### Table of c-axis Drude plasma energy, density of states near the Fermi level and minimum optical phonon frequency: crystals that contain copper

The following 8 crystals that contain copper were calculated with PBEsol in the unnamed code, and the table reports their c-axis Drude plasma energy, density of states near the Fermi level and minimum optical phonon frequency.

```
crystal,structure,c-axis Drude plasma energy (eV),DOS within 0.2 eV of the Fermi level (states/eV per atom),min. optical phonon at Γ (cm⁻¹)
TiCuIrW,P4mm,3.0,0.713,156
Al4CuRu,I422,4.3,0.493,149
TiCuPtW,P4mm,2.8,1.007,141
NbCu2Ir,P4/mmm,3.8,0.954,126
AlCu2Pt,I-4m2,8.3,0.329,112
Cu2PdSn,P-6m2,7.3,0.457,82
In2Cu,P4/mmm,9.0,0.346,66
CuAuSn,R-3m,6.0,0.342,34
```

- The densities of states near the Fermi level and c-axis Drude plasma energies broadly run against each other: where the density of states near the Fermi level is higher, the c-axis Drude plasma energy is mostly lower.
- One departure concerns NbCu2Ir and TiCuIrW. The density of states near the Fermi level is 0.954 states/eV per atom for NbCu2Ir and 0.713 states/eV per atom for TiCuIrW, while the c-axis Drude plasma energy is 3.8 eV and 3.0 eV respectively, so the c-axis Drude plasma energy of NbCu2Ir is higher despite the higher density of states near the Fermi level.
- The c-axis Drude plasma energy is highest for In2Cu and lowest for TiCuPtW, with values of 9.0 eV and 2.8 eV respectively.